Computed minimum direct gap, electron affinity and ionisation energy for films that contain sulfur

The table below lists the minimum direct gap, electron affinity and ionisation energy of 9 films that contain sulfur, calculated with PBEsol in GPAW with local orbitals. Before these calculations, the structures had been relaxed with a different method, r2SCAN.

```
crystal	crystal structure	film	minimum direct gap (eV)	electron affinity (eV)	ionisation energy (eV)
Zn2BeS3(11-20)	P3m1	7.3 Å	3.0	3.27	6.27
ZnGa2S4(101)	I-42m	18.6 Å	1.8	4.40	6.24
BaMoS4(001)	I4_1/a	4.1 Å	1.8	4.13	5.80
Pb3Se2S(11-20)	P-3m1	4.3 Å	1.7	3.08	4.63
CdS(11-20)	wurtzite	10.3 Å	1.7	4.42	6.13
Cd2SeS(100)	Pmn2_1	6.3 Å	1.6	4.16	5.80
ZrHfS4(100)	I-4m2	10.1 Å	1.3	5.29	6.09
Cd3SeS2(010)	Imm2	12.6 Å	1.2	4.62	5.85
HfTiS4(010)	Cmmm	8.4 Å	0.3	5.93	6.20
```

- There is a clear tendency in the table. Crystals whose minimum direct gap is larger usually have an electron affinity that is smaller.
- An exception is ZnGa2S4(101): its minimum direct gap is larger than that of Pb3Se2S(11-20) (1.8 eV against 1.7 eV), yet its electron affinity is larger (4.40 eV against 3.08 eV).
- Start with the extremes: the minimum direct gap is largest for Zn2BeS3(11-20), at 3.0 eV, and smallest for HfTiS4(010), at 0.3 eV.